This table lists 13 crystals that contain zinc together with their volume per atom, Young's modulus and bulk modulus, each computed with PBEsol as implemented in VASP 6.6.1.

```
crystal             volume per atom (Å³)  Young's modulus (GPa)  bulk modulus (GPa)
MgZnPI (P3m1)                      27.79                     30               30.80
ZnCdHg2S4 (Amm2)                   23.64                     53               64.02
ZnCdHgS3 (P3m1)                    23.09                     54               64.62
ZnHg2S3 (I-4m2)                    23.25                     55               65.43
ZnHgS2 (R3m)                       22.21                     60               66.62
ZnPbSe2 (R-3m)                     22.98                     63               66.44
MgZn4CdO6 (P3m1)                   12.52                     94              130.75
Mg3ZnSe4 (Cmmm)                    19.78                     98               67.99
Zn2BeSeS2 (Imm2)                   18.37                    103               79.24
Zn3BeS4 (P-43m)                    17.87                    104               83.24
Ti2ZnCdO6 (R3)                     10.98                    146              171.87
ZnSnN2 (P3m1)                      13.52                    158              141.00
MgZn2CdO4 (I4/mmm)                 10.60                    187              166.40
```

Across the table, the bulk modulus spans from 30.80 GPa in MgZnPI up to 171.87 GPa in Ti2ZnCdO6. The volume per atom and the bulk modulus broadly move in opposite directions: where the former is larger, the latter is usually lower. One exception is ZnHg2S3 relative to ZnCdHgS3. The volume per atom is 23.25 Å³ for ZnHg2S3 and 23.09 Å³ for ZnCdHgS3, but the bulk modulus of ZnHg2S3, 65.43 GPa, is higher than the 64.62 GPa of ZnCdHgS3. A mean bulk modulus of 156.34 GPa is obtained for the 3 crystals that contain oxygen, as opposed to 72.94 GPa for the rest of the set.